Using SIESTA 5.4.2 and RPBE, I worked out the electron affinity, ionisation energy and minimum direct gap of 10 films that contain nitrogen. The results are gathered in the table. The atomic positions and cells had been relaxed with PBE before I ran these calculations.

| crystal | crystal structure | film | electron affinity (eV) | ionisation energy (eV) | minimum direct gap (eV) |
|---|---|---|---|---|---|
| ZnSiN2(11-20) | P3m1 | 7.7 Å | 3.781 | 4.9 | 1.129 |
| Ge2N2O(010) | Cmc2_1 | 8.8 Å | 4.731 | 6.4 | 1.637 |
| YSc2N3(010) | C2/m | 14.8 Å | 2.086 | 2.2 | 0.424 |
| SiGeN2O(010) | Cm | 9.0 Å | 4.440 | 6.3 | 1.901 |
| In5As2P2N(11-20) | R3m | 8.3 Å | 4.083 | 4.9 | 0.858 |
| BN(10-10) | wurtzite | 13.3 Å | 2.480 | 6.4 | 4.670 |
| Sc2AlN3(001) | I4/mmm | 19.6 Å | 2.503 | 2.7 | 0.200 |
| AlGaPN(11-20) | P3m1 | 10.6 Å | 4.313 | 4.8 | 0.524 |
| Ba3SbN(11-20) | P6_3/mmc | 15.2 Å | 0.460 | 1.3 | 0.810 |
| GeSnN2(010) | Ima2 | 7.8 Å | 3.255 | 4.4 | 1.868 |

Crystals with a higher ionisation energy mostly turn out to have a larger minimum direct gap as well. The tendency does not hold for In5As2P2N(11-20) compared with GeSnN2(010). Although the ionisation energy of In5As2P2N(11-20) is higher (4.9 eV against 4.4 eV), its minimum direct gap, 0.858 eV, is smaller than the 1.868 eV of GeSnN2(010).

If I sort the table by minimum direct gap, BN(10-10) comes out on top at 4.670 eV and Sc2AlN3(001) at the bottom at 0.200 eV. Nearly equal ionisation energies need not mean similar minimum direct gaps. SiGeN2O(010) has 6.3 eV and 1.901 eV, BN(10-10) has 6.4 eV and 4.670 eV.